Using CP2K with PBEsol, we computed the band gaps for a set of 15 crystals of space group Imma, listed in the table that follows. Unlike the other columns, the mean atomic mass is taken straight from the formula. Keep in mind that PBEsol usually gives band gaps smaller than those found by measurement.

| crystal | mean atomic mass (u) | band gap (eV) |
|---|---|---|
| InGaZnO4 | 44.8 | 1.50 |
| MoSnSe4 | 88.4 | 0.00 |
| ZnAlGaO4 | 32.3 | 3.04 |
| BaPbO3 | 78.5 | 0.33 |
| Si2GeN4 | 26.4 | 1.71 |
| MgF2 | 20.8 | 6.42 |
| LuAlO3 | 50.0 | 4.45 |
| WMo | 139.9 | 0.00 |
| MnFe2Co | 56.4 | 0.00 |
| Sn | 118.7 | 0.00 |
| Rb4HCl3 | 56.2 | 3.36 |
| TiWS4 | 60.0 | 0.00 |
| YScIn2N4 | 52.4 | 1.39 |
| HfSnTe4 | 134.6 | 0.00 |
| ScZnGaO4 | 34.9 | 2.57 |

- Sorting the table by band gap shows that the mean atomic mass mostly goes the other way, so a larger band gap tends to go with a lower mean atomic mass.
- An exception to this trend shows up with LuAlO3 and Si2GeN4. Although LuAlO3 has the larger band gap of the two (4.45 eV against 1.71 eV), its mean atomic mass is higher, at 50.0 u against 26.4 u.
- For the 3 entries that contain tin, the mean band gap comes to 0.00 eV, while the remaining crystals average 2.06 eV.